**Calculated mean nearest-neighbour distance and density of crystals of space group R-3**

For 12 crystals of space group R-3, the mean nearest-neighbour distance and density were calculated with MACE-MPA-0+D3(BJ), using MACE. The values are given in the table below. The mean atomic mass is determined by the formula alone and does not come from the calculations.

\begin{tabular}{lrrr}
\hline
crystal & mean nearest-neighbour distance (Å) & mean atomic mass (u) & density (g/cm³) \\
\hline
Mg3TeO6 & 1.96 & 29.7 & 4.4 \\
Al6WO12 & 1.88 & 28.3 & 5.1 \\
AlGaO3 & 1.88 & 28.9 & 5.2 \\
CaAsTe3 & 2.72 & 99.6 & 5.3 \\
CdTiO3 & 1.95 & 41.7 & 5.8 \\
KTaO3 & 2.08 & 53.6 & 5.8 \\
Ga2O3 & 1.92 & 37.5 & 6.1 \\
Ba6Na2BiSbO12 & 2.28 & 63.3 & 6.1 \\
AlBiO3 & 1.95 & 56.8 & 6.8 \\
Ba2ScBiO6 & 2.25 & 62.5 & 6.9 \\
CaSnBi2O6 & 2.17 & 67.3 & 7.4 \\
LuSbO3 & 2.07 & 68.9 & 7.5 \\
\hline
\end{tabular}

For most entries, a larger mean nearest-neighbour distance is accompanied by a higher mean atomic mass. An exception is found in Ba2ScBiO6 and LuSbO3: Ba2ScBiO6 has the larger mean nearest-neighbour distance of the two (2.25 Å against 2.07 Å), yet its mean atomic mass is lower than that of LuSbO3 (62.5 u against 68.9 u).